Computed values for films that contain titanium: work function and density of states near the Fermi level

Each row of the table is one of 8 films that contain titanium. The work function and density of states near the Fermi level are given for each. The calculations used PBEsol and were run in Quantum ESPRESSO. Keep in mind where the structures come from. They were relaxed earlier with PBE.

```
crystal	crystal structure	film	work function (eV)	DOS within 0.2 eV of the Fermi level (states/eV per atom)
Zr2TiN3(001)	I4/mmm	13.5 Å	2.3	0.364
TiN(001)	rock salt	6.4 Å	3.0	0.399
TiTaNbC3(110)	I4mm	4.4 Å	3.5	0.404
ZrTiN2(10-10)	R-3m	5.4 Å	3.9	0.558
TiAl2(010)	Cmmm	18.2 Å	4.3	0.465
TiPt(100)	Pmma	11.6 Å	4.3	1.158
Ti3Al10Ag2(100)	–	11 Å, Ag at the surface	4.5	0.590
TiRu(110)	CsCl type	13.1 Å	4.5	0.640
```

There is a trend here. As the work function goes up, the density of states near the Fermi level tends to go up too. Expect some exceptions. Not every pair follows the trend. For Ti3Al10Ag2(100) the work function is 4.5 eV and the density of states near the Fermi level is 0.590 states/eV per atom. For TiPt(100) they are 4.3 eV and 1.158 states/eV per atom. So Ti3Al10Ag2(100) has the larger work function, but its density of states near the Fermi level is lower. In this set, TiPt(100) has the highest density of states near the Fermi level: 1.158 states/eV per atom. Zr2TiN3(001) lies at the other end, with 0.364 states/eV per atom.